### Calculated substitution energy and density of states near the Fermi level for tin-doped crystals

We calculated the substitution energy and density of states near the Fermi level of 11 tin-doped crystals with r2SCAN, using the unnamed code, and list them in the table.

| crystal | crystal structure | defect | substitution energy (eV) | DOS within 0.4 eV of the Fermi level (states/eV per atom) |
|---|---|---|---|---|
| NiPdGe | P4/nmm | Sn-doped, cell of 24 atoms | 0.60 | 0.22 |
| WMo7N8 | Pmm2 | Sn-doped, cell of 32 atoms | 3.75 | 0.37 |
| Cu3SbSe4 | I-42m | Sn-doped, cell of 32 atoms | -0.98 | 0.35 |
| NbAlRu2 | Heusler | Sn-doped, cell of 32 atoms | 1.72 | 0.33 |
| V5S4 | I4/m | Sn-doped, cell of 27 atoms | 5.19 | 0.66 |
| TiS | NiAs type | Sn-doped, cell of 36 atoms | 5.00 | 0.66 |
| CuPd | CsCl type | Sn-doped, cell of 32 atoms | -1.83 | 0.52 |
| Ti3In | P6_3/mmc | Sn-doped, cell of 24 atoms | -0.64 | 1.06 |
| NbAl10Mo | R-3 | Sn-doped, cell of 48 atoms | 1.16 | 0.21 |
| FeGe2 | I4/mcm | Sn-doped, cell of 24 atoms | 0.31 | 0.40 |
| Hf5Si3 | P6_3/mcm | Sn-doped, cell of 48 atoms | 1.27 | 0.46 |

Knowing the substitution energy of one of these crystals tells us little about its density of states near the Fermi level. Of the crystals in the table, Sn-doped Ti3In has the highest density of states near the Fermi level, at 1.06 states/eV per atom, while Sn-doped NbAl10Mo has the lowest, at 0.21 states/eV per atom.

The defects are neutral, and their energies refer to atoms exchanged with the pure elements.